Results for crystals of space group Amm2 that contain iridium: density and mean nearest-neighbour distance

Below are 7 crystals of space group Amm2 that contain iridium. Their density and mean nearest-neighbour distance come from SevenNet-0 calculations run in SevenNet. The mean atomic mass is read off the formula, so it does not depend on the calculations.

| crystal | density (g/cm³) | mean nearest-neighbour distance (Å) | mean atomic mass (u) |
|---|---|---|---|
| CoIr3Ru2 | 16.7 | 2.65 | 139.6 |
| La2IrSn4 | 8.2 | 2.90 | 135.0 |
| TaCo5IrMo | 12.8 | 2.49 | 95.5 |
| Al8Co3Ir5 | 10.9 | 2.54 | 84.6 |
| Co5Ir | 11.8 | 2.48 | 81.1 |
| Ba2Sr2RhIrO8 | 6.9 | 2.19 | 62.4 |
| IrMoO5 | 6.4 | 1.91 | 52.6 |

The mean nearest-neighbour distance ranges from 1.91 Å for IrMoO5 up to 2.90 Å for La2IrSn4. Crystals with a larger mean nearest-neighbour distance mostly have a higher mean atomic mass as well, though not in every case. This does not hold for La2IrSn4 against CoIr3Ru2. With 2.90 Å its mean nearest-neighbour distance is larger than the 2.65 Å of CoIr3Ru2, but its mean atomic mass is lower: 135.0 u compared with 139.6 u.